**How crystals with the rock-salt structure compare in lattice parameter a and density**

For 14 crystals with the rock-salt structure, we calculate the lattice parameter a and density with r2SCAN, running the calculations in VASP, and collect the results in the table below. One column, the mean atomic mass, stands apart: the formula determines it, not the calculations.

| crystal | a (Å) | mean atomic mass (u) | density (g/cm³) |
|---|---|---|---|
| PbSe | 6.174 | 143.09 | 8.1 |
| PbS | 5.974 | 119.63 | 7.5 |
| InSb | 6.092 | 118.29 | 7.0 |
| PbO | 5.217 | 111.60 | 10.4 |
| WS | 5.062 | 107.95 | 11.1 |
| SnSe | 6.004 | 98.84 | 6.0 |
| BaO | 5.582 | 76.66 | 5.9 |
| ZnSe | 5.319 | 72.18 | 6.4 |
| AlRu | 4.938 | 64.03 | 7.1 |
| ZrB | 4.913 | 51.02 | 5.7 |
| CoC | 3.989 | 35.47 | 7.4 |
| VN | 4.106 | 32.47 | 6.2 |
| NaH | 4.788 | 12.00 | 1.5 |
| LiBe | 4.724 | 7.98 | 1.0 |

Where the mean atomic mass is higher, the lattice parameter a tends to be larger too. With a mean atomic mass of 111.60 u, PbO outranks SnSe at 98.84 u. Its lattice parameter a, however, comes out smaller: 5.217 Å for PbO against 6.004 Å for SnSe. WS likewise defies the tendency when set against BaO. Its mean atomic mass reaches 107.95 u, while BaO stops at 76.66 u. Yet the lattice parameter a of WS, 5.062 Å, is smaller than that of BaO, 5.582 Å. Split the table in two: 3 crystals contain selenium and average a lattice parameter a of 5.832 Å, and the remaining ones average 5.035 Å. In the series PbO 5.217 Å, PbS 5.974 Å, PbSe 6.174 Å, only one element changes, moving down a group of the periodic table, and the lattice parameter a rises at every step.